### Densities of crystals of space group Pm

Logged here are 20 crystals of space group Pm with their densities, computed at the rev-vdW-DF2 level using VASP. The mean atomic mass given in the table is simply taken from the formula of each crystal.

```
crystal        mean atomic mass (u)  density (g/cm³)
Nb3Pt3Si2GeSn                111.15             10.6
WTeSe                        130.14              9.4
Ta3WTe7Se                    141.57              9.2
WAsBr                        112.89              8.9
ReSeS                         99.08              8.6
Bi3SbTe6                     151.43              7.3
ZrHfTaNbSe8                   97.94              7.0
Ge2Pb2Te2SeS                 115.74              6.7
Cd8TeSe5S2                    92.87              6.6
BiSb3Te4Se2                  124.26              6.6
InBiSb6Te12                  129.28              6.5
SbAs3Te4Se2                  101.49              6.1
Ge3PbTeSe2S                   92.84              6.1
Ge2Sn2Te3Se                  105.56              6.0
Mg2ZnCu3O6                    33.39              5.5
Ge4Te2SeS                     82.09              5.4
SiGeSn2                       84.53              4.9
ScTaS6                        52.28              4.5
TiSiP2I2                      65.28              4.2
VInP2Cl2                      49.77              3.9
```

For density, the extremes are Nb3Pt3Si2GeSn at 10.6 g/cm³ and VInP2Cl2 at 3.9 g/cm³, the former being the highest and the latter the lowest in the set. Taken across the table, the crystals with the higher mean atomic mass mostly show the higher density too. InBiSb6Te12 goes against this: its mean atomic mass is higher than that of ReSeS (129.28 u against 99.08 u), yet its density is lower (6.5 g/cm³ against 8.6 g/cm³). InBiSb6Te12 is less dense than ReSeS despite its heavier atoms, because they take up more room (32.805 Å³ per atom against 19.238 Å³). The 3 crystals that contain tungsten have a mean density of 9.2 g/cm³, against 6.3 g/cm³ for the others. Nearly matching mean atomic mass values, 130.14 u for WTeSe and 129.28 u for InBiSb6Te12, sit alongside a clear difference in density, 9.4 g/cm³ against 6.5 g/cm³.